### Computed density of states near the Fermi level, substitution energy and change in volume per atom for vanadium-doped crystals

Each row is one of 17 vanadium-doped crystals, with its density of states near the Fermi level, substitution energy and change in volume per atom as calculated with PBEsol in the unnamed plane-wave code.

\begin{tabular}{lrrrrr}
\hline
crystal & crystal structure & defect & DOS within 0.4 eV of the Fermi level (states/eV per atom) & substitution energy (eV) & change in volume (\%) \\
\hline
W2B & I4/mcm & V-doped, cell of 24 atoms & 0.542 & -0.71 & -0.9 \\
NbIr & P4/mmm & V-doped, cell of 32 atoms & 0.843 & 0.13 & -0.8 \\
Ru & hcp & V-doped, cell of 36 atoms & 0.809 & -0.57 & -0.1 \\
ZrTa2C3 & P-3m1 & V-doped, cell of 24 atoms & 0.343 & 1.72 & -2.4 \\
MnPt & P4/mmm & V-doped, cell of 32 atoms & 0.635 & -0.28 & -0.2 \\
W2MoSi4Ge2 & Fmm2 & V-doped, cell of 27 atoms & 0.229 & -0.33 & -0.6 \\
W4Mo & R-3m & V-doped, cell of 35 atoms & 0.504 & -0.45 & -0.4 \\
TaNbN2 & P-6m2 & V-doped, cell of 36 atoms & 0.207 & 0.12 & -1.0 \\
WMo & C2/m & V-doped, cell of 24 atoms & 0.551 & -0.45 & -0.7 \\
Ti3AlC2 & P6\_3/mmc & V-doped, cell of 48 atoms & 0.321 & 0.35 & -0.7 \\
TaNbC2 & R-3m & V-doped, cell of 28 atoms & 0.351 & 0.57 & -1.1 \\
WMo3N4 & Cm & V-doped, cell of 32 atoms & 0.428 & -1.61 & -0.9 \\
TiAg & P4/nmm & V-doped, cell of 32 atoms & 0.644 & 0.68 & -0.7 \\
WB2 & P6\_3/mmc & V-doped, cell of 48 atoms & 0.268 & -1.25 & -0.6 \\
Cr3Ga & Pm-3n & V-doped, cell of 32 atoms & 0.640 & -0.35 & 0.5 \\
MoSi2 & I4/mmm & V-doped, cell of 27 atoms & 0.205 & 0.26 & -0.6 \\
TiAl6Mo & C2/m & V-doped, cell of 48 atoms & 0.309 & 0.13 & -0.1 \\
\hline
\end{tabular}

Here the change in volume per atom doesn't say much about the density of states near the Fermi level, and the two don't line up in any clear way. Nothing in the table has a density of states near the Fermi level above that of V-doped NbIr, 0.843 states/eV per atom, or below that of V-doped MoSi2, 0.205 states/eV per atom.

So all defects here are neutral, with energies for atoms exchanged with the pure elements.